Calculated values of densities follow for 14 crystals that contain titanium. Method: LDA. Program: VASP. Mean atomic mass is not a calculated result. It follows from the formula.

| crystal | density (g/cm³) | mean atomic mass (u) |
|---|---|---|
| Ti2HC (R-3m) | 4.8 | 27.2 |
| BaTiO3 (Cm) | 6.2 | 46.6 |
| Ti2Ag (I4/mmm) | 7.0 | 67.9 |
| TiSi2 (Fddd) | 4.3 | 34.7 |
| SrTiO3 (cubic perovskite) | 5.3 | 36.7 |
| TiO2 (CdI2 type) | 4.0 | 26.6 |
| Ti3S2 (R32) | 4.4 | 41.5 |
| TiAs (P6_3/mmc) | 6.2 | 61.4 |
| TiNi (P2_1/m) | 6.9 | 53.3 |
| TiTe2 (fluorite) | 6.7 | 101.0 |
| Li3Ti (Cu3Au type) | 1.7 | 17.2 |
| Ti3Sn (ReO3 type) | 3.4 | 65.6 |
| TiOs (CsCl type) | 14.1 | 119.0 |
| NaTiS3 (cubic perovskite) | 2.8 | 33.4 |

On the whole, the density is higher where the mean atomic mass is higher. Not every pair follows the tendency. Ti3Sn has a higher mean atomic mass than SrTiO3 (65.6 u and 36.7 u), but its density is lower (3.4 g/cm³ and 5.3 g/cm³). Why is Ti3Sn less dense than SrTiO3 when its atoms are heavier? They take up more room, at 32.3 Å³ per atom against 11.5 Å³. Density is mean atomic mass over volume per atom, and here the volume wins.